Below are elastic constant C12, lattice parameter a and elastic constant C11 for 19 crystals with the zinc-blende structure. These are calculated values, obtained with PET-MAD-S 1.6 in UPET 0.3.1.

```
crystal  C12 (GPa)  a (Å)  C11 (GPa)
MoC         215.60   4.68      244.9
BN          180.72   3.60      727.5
CuO         167.28   4.47      174.8
ZnO         135.55   4.55      170.9
InN         120.42   5.00      174.8
ScN         119.68   4.87      167.4
MgO         107.90   4.57      151.5
CuS          84.10   5.17      112.8
CuSe         73.26   5.43       96.5
AgS          67.33   5.65       71.9
AgSe         57.81   5.90       61.0
CuCl         57.31   5.35       68.0
HgS          50.05   5.94       61.1
CuBr         48.89   5.65       60.2
HgSe         41.79   6.20       54.3
ZnTe         36.83   6.11       67.9
GaSb         35.79   6.14       74.4
GaBi         32.35   6.36       64.2
AgBr         31.57   6.25       29.8
```

A higher elastic constant C12 tends to go with a smaller lattice parameter a. This is a tendency, not a strict rule. MoC and CuO go against this tendency. MoC has the higher elastic constant C12 of the two (215.60 GPa against 167.28 GPa). Yet its lattice parameter a is larger: 4.68 Å against 4.47 Å. The lattice parameter a ranges from 3.60 Å for BN to 6.36 Å for GaBi.